This table covers 11 crystals of the NiAs type. The lattice parameter c and mean nearest-neighbour distance shown for each were calculated with SevenNet-0, with SevenNet as the code.

```json
[
  {"crystal": "AlP", "c (Å)": 5.9530, "mean nearest-neighbour distance (Å)": 2.55},
  {"crystal": "ZrS", "c (Å)": 7.0490, "mean nearest-neighbour distance (Å)": 2.65},
  {"crystal": "AlCo", "c (Å)": 7.7679, "mean nearest-neighbour distance (Å)": 2.51},
  {"crystal": "CoSe", "c (Å)": 5.0855, "mean nearest-neighbour distance (Å)": 2.45},
  {"crystal": "MnBi", "c (Å)": 5.7441, "mean nearest-neighbour distance (Å)": 2.87},
  {"crystal": "RhTe", "c (Å)": 5.6978, "mean nearest-neighbour distance (Å)": 2.75},
  {"crystal": "GeTe", "c (Å)": 7.1468, "mean nearest-neighbour distance (Å)": 3.01},
  {"crystal": "VS", "c (Å)": 6.1418, "mean nearest-neighbour distance (Å)": 2.39},
  {"crystal": "CdS", "c (Å)": 6.4629, "mean nearest-neighbour distance (Å)": 2.76},
  {"crystal": "FePd", "c (Å)": 8.5415, "mean nearest-neighbour distance (Å)": 2.66},
  {"crystal": "TiSe", "c (Å)": 6.8228, "mean nearest-neighbour distance (Å)": 2.61}
]
```

Of all the crystals listed, GeTe has the largest mean nearest-neighbour distance at 3.01 Å, while VS has the smallest at 2.39 Å. For this set of crystals, knowing the lattice parameter c tells us little about the mean nearest-neighbour distance.